Listed below are the density and mean nearest-neighbour distance of 8 crystals of space group Im-3m, as obtained from calculations at the r2SCAN+rVV10 level with the unnamed plane-wave code. The mean atomic mass is determined by the formula of each crystal and is therefore independent of the calculations.

| crystal | density (g/cm³) | mean atomic mass (u) | mean nearest-neighbour distance (Å) |
|---|---|---|---|
| Al4Ni3Ag | 6.4 | 48.98 | 2.5466 |
| MnFe4Co3 | 8.3 | 56.89 | 2.4578 |
| TiNi4Ge3 | 8.4 | 62.57 | 2.5240 |
| Fe4Co3Ni | 8.4 | 57.36 | 2.4499 |
| MnNi4Ge3 | 8.7 | 63.45 | 2.5040 |
| Fe4Co3Pd | 8.7 | 63.32 | 2.5002 |
| GaNi4Ge3 | 8.8 | 65.30 | 2.5160 |
| Fe4Co3Pt | 10.2 | 74.41 | 2.5064 |

No clear relation between mean atomic mass and mean nearest-neighbour distance is apparent in this table. Of all entries, Al4Ni3Ag has the largest mean nearest-neighbour distance and Fe4Co3Ni the smallest mean nearest-neighbour distance, at 2.5466 Å and 2.4499 Å respectively. A steady rise in mean nearest-neighbour distance is seen when one element is exchanged for the one below it in its group: Fe4Co3Ni 2.4499 Å, Fe4Co3Pd 2.5002 Å, Fe4Co3Pt 2.5064 Å.